The following values of electron affinity, ionisation energy and band gap were obtained from revPBE+D3(BJ) calculations in CP2K 2026.2 for 8 films that contain aluminium. The crystal structures had been relaxed with PBEsol before these calculations.

```
crystal,crystal structure,film,electron affinity (eV),ionisation energy (eV),band gap (eV)
Al2O3(0001),R-3c,13.0 Å,1.5,6.592,5.1
La2AlGaO6(100),I4/m,8.1 Å,2.7,6.010,3.3
GaAlP2(010),Pmc2_1,13.3 Å,3.7,5.399,1.7
AlGa2In2P5(11-20),R3m,7.9 Å,3.9,5.356,1.4
AlCuTe2(11-20),P3m1,8.5 Å,4.1,5.061,0.9
GaAlAs2(11-20),R3m,10.1 Å,4.3,5.071,0.8
AlP(110),zinc blende,11.6 Å,4.5,5.770,1.3
AlGaBP3(010),Imm2,7.2 Å,4.7,4.958,0.3
```

The ionisation energy broadly follows the band gap: where the band gap is larger, the ionisation energy is mostly higher too. The tendency does not hold for every pair. For GaAlP2(010), the band gap is larger than for AlP(110) (1.7 eV and 1.3 eV), but the ionisation energy is lower (5.399 eV and 5.770 eV). The ionisation energy ranges from 4.958 eV for AlGaBP3(010) to 6.592 eV for Al2O3(0001).